Listed in the table are the band gap and refractive index of 12 crystals that contain nitrogen, computed with r2SCAN+D3(BJ) using the unnamed code. Keep in mind that a different method, r2SCAN, was used to relax the crystal structures before these calculations were done. The mean atomic mass, by contrast, is not a result of the calculations. It can be found from the formula.

| crystal | band gap (eV) | mean atomic mass (u) | long-wavelength refractive index |
|---|---|---|---|
| Si2N2O (Cmc2_1) | 5.61 | 20 | 1.79 |
| Si3N4 (P6_3/m) | 4.99 | 20 | 2.00 |
| Si3GeN4O2 (P1) | 4.89 | 24 | 1.83 |
| Ti2N2O (Cmc2_1) | 2.44 | 28 | 2.35 |
| ScAl2GaN4 (Pm) | 3.72 | 28 | 2.26 |
| SiGeN2O (P2_1) | 4.47 | 29 | 1.87 |
| Ti3GeN4O2 (P1) | 2.65 | 30 | 2.25 |
| TiGeN2O (Cc) | 2.97 | 33 | 2.14 |
| SiGe3N4O2 (P1) | 3.91 | 33 | 1.91 |
| TiGe3N4O2 (P1) | 3.30 | 35 | 2.05 |
| YScAlGaN4 (Pm) | 2.23 | 36 | 2.40 |
| InAlN2 (Cm) | 1.62 | 42 | 2.36 |

If you sort the table by band gap, you will find that a larger band gap generally means a lower refractive index. Si3N4 and SiGeN2O are an example that does not fit. Although the band gap of Si3N4 is larger (4.99 eV, versus 4.47 eV for SiGeN2O), its refractive index is higher (2.00, versus 1.87). We see a further exception when ScAl2GaN4 is compared with TiGeN2O. Here ScAl2GaN4 has the larger band gap, 3.72 eV against 2.97 eV for TiGeN2O. Its refractive index, however, is higher: 2.26 for ScAl2GaN4 and 2.14 for TiGeN2O. At one end of the range is Si2N2O, whose band gap is largest in the table at 5.61 eV, and at the other end is InAlN2, whose band gap is smallest, at 1.62 eV. Taking the mean band gap of the 5 crystals that contain silicon gives 4.77 eV, and the same mean for all the others gives 2.70 eV.